For 10 crystals of three elements, the elastic constant C44, density and mean nearest-neighbour distance were calculated with HSE06+D3. The program used was VASP. The table below shows the results.

| crystal | C44 (GPa) | density (g/cm³) | mean nearest-neighbour distance (Å) |
|---|---|---|---|
| Ga2TeSe (P3m1) | 5.9 | 5.140 | 2.5063 |
| Zr2Se3S (P-3m1) | 6.1 | 4.936 | 2.6304 |
| ScSiTe3 (P-31m) | 5.7 | 4.899 | 2.5509 |
| ScSiSe3 (P-31m) | 4.1 | 4.135 | 2.3635 |
| Zr2SeS3 (P-3m1) | 5.5 | 4.132 | 2.5772 |
| Al2TeSe (P3m1) | 4.6 | 3.809 | 2.5423 |
| TeCO (R3m) | 1.7 | 2.850 | 1.4130 |
| ScSiS3 (P-31m) | 3.2 | 2.573 | 2.2305 |
| SeCO (R3m) | 1.5 | 2.310 | 1.3397 |
| CSO (R3m) | 1.5 | 1.453 | 1.2900 |

Crystals with a higher density mostly have a higher elastic constant C44 as well. This is a tendency, not a strict rule. Ga2TeSe and Zr2Se3S do not follow this tendency. Ga2TeSe has the higher density (5.140 g/cm³ against 4.936 g/cm³), but its elastic constant C44 is lower (5.9 GPa against 6.1 GPa). Averaged over the 3 crystals that contain oxygen, the elastic constant C44 is 1.6 GPa. Averaged over the rest, it is 5.0 GPa. The series ScSiS3 3.2 GPa, ScSiSe3 4.1 GPa, ScSiTe3 5.7 GPa differs in one element only, which moves down a group of the periodic table. Along the series the elastic constant C44 increases at every step.